# Mean nearest-neighbour distance and density of states near the Fermi level for crystals of space group I4/mmm

We calculated mean nearest-neighbour distance and density of states near the Fermi level for 9 crystals of space group I4/mmm. The method was PBE. The program was GPAW. The results are listed below.

| crystal | mean nearest-neighbour distance (Å) | DOS within 0.2 eV of the Fermi level (states/eV per atom) |
|---|---|---|
| LuFe2Si2 | 2.42 | 0.981 |
| LaOs2Si2 | 2.59 | 0.515 |
| TaMo2 | 2.76 | 0.430 |
| TlCu2Te2 | 2.83 | 0.350 |
| AgAs2 | 2.83 | 0.326 |
| YNi2P2 | 2.42 | 0.316 |
| LuCu2Si2 | 2.48 | 0.207 |
| Zr2TiC3 | 2.23 | 0.141 |
| Li4AsI | 2.84 | 0.095 |

The density of states near the Fermi level ranges from 0.095 states/eV per atom for Li4AsI to 0.981 states/eV per atom for LuFe2Si2. Sorting by mean nearest-neighbour distance gives no clear order in density of states near the Fermi level. The mean density of states near the Fermi level is 0.568 states/eV per atom for the 3 crystals that contain silicon. For the remaining crystals it is 0.276 states/eV per atom.